**Crystals that contain cobalt: densities of states near the Fermi level**

The table below lists the densities of states near the Fermi level of 8 crystals that contain cobalt, calculated with PBEsol+SOC in VASP. The structures used here had been relaxed beforehand with r2SCAN. The mean atomic mass was not a result of the calculations. It follows from the formula.

| crystal | structure | DOS within 0.2 eV of the Fermi level (states/eV per atom) | mean atomic mass (u) |
|---|---|---|---|
| CoNiO2 | R-3m | 0.55 | 37.41 |
| BaCoF6 | R-3m | 0.83 | 38.78 |
| CoS | NiAs type | 0.85 | 45.50 |
| CoPdO2 | R-3m | 0.21 | 49.34 |
| Al2CoIr | Heusler | 0.45 | 76.28 |
| TaCo6Mo | P-6m2 | 1.03 | 78.81 |
| TaCo5 | C2/m | 1.18 | 79.27 |
| CoCuSn4 | P4/mmm | 0.46 | 99.55 |

The density of states near the Fermi level was highest for TaCo5 (1.18 states/eV per atom) and lowest for CoPdO2 (0.21 states/eV per atom). Across the table, the mean atomic mass gave no clear indication of the density of states near the Fermi level.